**Tin-doped crystals that contain magnesium compared by change in volume per atom and distance to the site's neighbours**

We calculated the change in volume per atom and distance to the site's neighbours of 11 tin-doped crystals that contain magnesium with PET-OMAD-S in UPET, and the results are listed below.

| crystal | crystal structure | defect | change in volume (%) | mean distance to neighbours (Å) |
|---|---|---|---|---|
| MgZrSb2 | R-3m | Sn-doped, cell of 28 atoms | −0.144 | 2.943 |
| Mg | fcc | Sn-doped, cell of 27 atoms | −0.106 | 3.165 |
| Mg5Pb | P-62m | Sn-doped, cell of 36 atoms | 0.157 | 3.218 |
| Mg5In | P-62m | Sn-doped, cell of 36 atoms | 0.233 | 3.163 |
| Mg2Pt | antifluorite | Sn-doped, cell of 24 atoms | 0.661 | 2.669 |
| Mg16ScAl12 | I-43m | Sn-doped, cell of 29 atoms | 0.692 | 3.265 |
| MgAlAu2 | P6_3/mmc | Sn-doped, cell of 32 atoms | 1.666 | 2.753 |
| BaMgAgGe2 | I-4m2 | Sn-doped, cell of 25 atoms | 1.779 | 2.811 |
| MgZnO2 | P3m1 | Sn-doped, cell of 36 atoms | 2.967 | 2.241 |
| MgZn2S3 | P3m1 | Sn-doped, +1% biaxial strain in the (0001) plane, cell of 24 atoms | 3.212 | 2.712 |
| Mg2ZnO3 | P-3m1 | Sn-doped, +1.2% biaxial strain in the (0001) plane, cell of 24 atoms | 3.630 | 2.287 |

A larger change in volume per atom mostly goes with a smaller distance to the site's neighbours in this table, although the trend is not strict. Sn-doped Mg16ScAl12 goes against this: its change in volume per atom is larger than that of Sn-doped MgZrSb2 (0.692 % against −0.144 %), yet its distance to the site's neighbours is larger (3.265 Å against 2.943 Å).

Of all the crystals in the table, Sn-doped Mg2ZnO3 has the largest change in volume per atom at 3.630 %, while Sn-doped MgZrSb2 has the smallest change in volume per atom at −0.144 %. The mean change in volume per atom is 3.270 % among the 3 crystals that contain zinc, compared with 0.617 % among the rest.